# Computed density, minimum direct gap and volume per atom of selected crystals of three elements

Calculations with r2SCAN+rVV10 in the unnamed plane-wave code were carried out for 10 crystals of three elements, and the resulting density, minimum direct gap and volume per atom are collected below. Unlike the other values, the mean atomic mass was not calculated but taken from the formula.

\begin{tabular}{lrrrrr}
\hline
crystal & structure & density (g/cm³) & minimum direct gap (eV) & volume per atom (Å³) & mean atomic mass (u) \\
\hline
MgMn2O8 & P-3m1 & 3.04 & 1.9 & 13.02 & 24 \\
Sc2TeSe2 & R-3m & 4.73 & 1.7 & 26.35 & 75 \\
Sr3Zr2O7 & I4/mmm & 5.20 & 4.0 & 14.83 & 46 \\
Zn2HgS3 & P1 & 6.13 & 1.4 & 19.29 & 71 \\
Cd3Hg2Te5 & R3m & 6.59 & 0.3 & 34.66 & 138 \\
CdCo2O4 & Pmmn & 6.68 & 1.2 & 10.45 & 42 \\
YIn3O6 & R3 & 6.72 & 2.7 & 13.09 & 53 \\
ZnGeO3 & Pnma & 6.72 & 2.8 & 9.19 & 37 \\
SrTa2O6 & P-31m & 7.08 & 4.9 & 14.21 & 61 \\
HfCdN2 & P3m1 & 9.79 & 1.5 & 13.52 & 80 \\
\hline
\end{tabular}

The mean atomic mass and the volume per atom tend to rise together, with a higher mean atomic mass usually accompanied by a larger volume per atom. The tendency does not hold for HfCdN2 compared with Sr3Zr2O7. With mean atomic mass values of 80 u and 46 u, their volumes per atom are 13.52 Å³ and 14.83 Å³, so the volume per atom of HfCdN2 is smaller. Averaged over the 6 crystals that contain oxygen, the volume per atom is 12.46 Å³. For the remaining crystals the average is 23.45 Å³.